**Table: ionisation energy, band gap and electron affinity of films that contain indium**

Here you find 10 films that contain indium, each with its ionisation energy, band gap and electron affinity. These numbers come from WC calculations run in SIESTA 5.4.2. Before these calculations, all structures were relaxed with PBE.

| crystal | crystal structure | film | ionisation energy (eV) | band gap (eV) | electron affinity (eV) |
|---|---|---|---|---|---|
| AlInCdO4(11-20) | R3m | 5.0 Å | 5.6 | 0.837 | 4.8 |
| Al2In3As2P3(11-20) | R3m | 4.1 Å | 5.4 | 1.931 | 3.5 |
| AlGaInP3(010) | Cm | 8.0 Å | 5.3 | 1.372 | 4.0 |
| GaInO3(0001) | R-3 | 4.8 Å | 5.3 | 1.260 | 4.0 |
| In6Sb3AsP2(10-10) | P31m | 6.7 Å | 5.0 | 0.765 | 4.2 |
| Ga2InAs3(11-20) | P3m1 | 6.3 Å | 5.0 | 0.442 | 4.5 |
| YSc3Al2In3N9(010) | – | 7 Å, Al at the surface | 4.7 | 0.753 | 3.9 |
| In2WO6(001) | P4_2/mnm | 19.3 Å | 4.6 | 1.150 | 3.5 |
| YSc3Ga2In3N9(010) | – | 7 Å, Ga at the surface | 4.6 | 0.345 | 4.3 |
| AlInBAs3(11-20) | P3m1 | 5.9 Å | 4.5 | 0.282 | 4.2 |

- Crystals with a larger band gap mostly have a higher ionisation energy as well.
- An exception: In2WO6(001) has a band gap of 1.150 eV and Ga2InAs3(11-20) one of 0.442 eV, so the band gap of In2WO6(001) is larger. Even so, the ionisation energy of In2WO6(001) (4.6 eV) is lower than that of Ga2InAs3(11-20) (5.0 eV).
- Averaged over the 3 crystals that contain phosphorus, the band gap is 1.356 eV. For the remaining crystals the mean is 0.724 eV.